The table below lists 10 crystals of space group I-4 that contain nitrogen with their mean nearest-neighbour distance, band gap and density, all calculated with r2SCAN in the unnamed plane-wave code. Keep in mind that these calculations say nothing about whether each crystal can be made. Some of them exist only on paper.

```
crystal    mean nearest-neighbour distance (Å)  band gap (eV)  density (g/cm³)
Ag2AsPN4                                  1.85           1.65            6.598
AlGaIn2N4                                 1.97           1.34            6.098
Zn2GaPN4                                  1.79           2.87            5.632
SiGe5N8                                   1.80           2.79            5.445
Al2GaInN4                                 1.93           2.55            5.189
SiGe2SnN4                                 1.94           0.00            5.167
ZrSiGe2N4                                 1.94           0.00            4.667
TiSiGe2N4                                 1.92           0.00            4.357
Mg2SiSnN4                                 1.88           2.64            4.285
Al4GaN5                                   1.90           3.96            3.876
```

Split the table into the 4 crystals that contain germanium and the others: the mean band gap is 0.70 eV for the first group and 2.50 eV for the second. There is a tendency for the band gap to be smaller where the mean nearest-neighbour distance is larger. Compare AlGaIn2N4 with TiSiGe2N4: at 1.97 Å against 1.92 Å, the mean nearest-neighbour distance of AlGaIn2N4 is larger, while its band gap of 1.34 eV is larger than the 0.00 eV of TiSiGe2N4.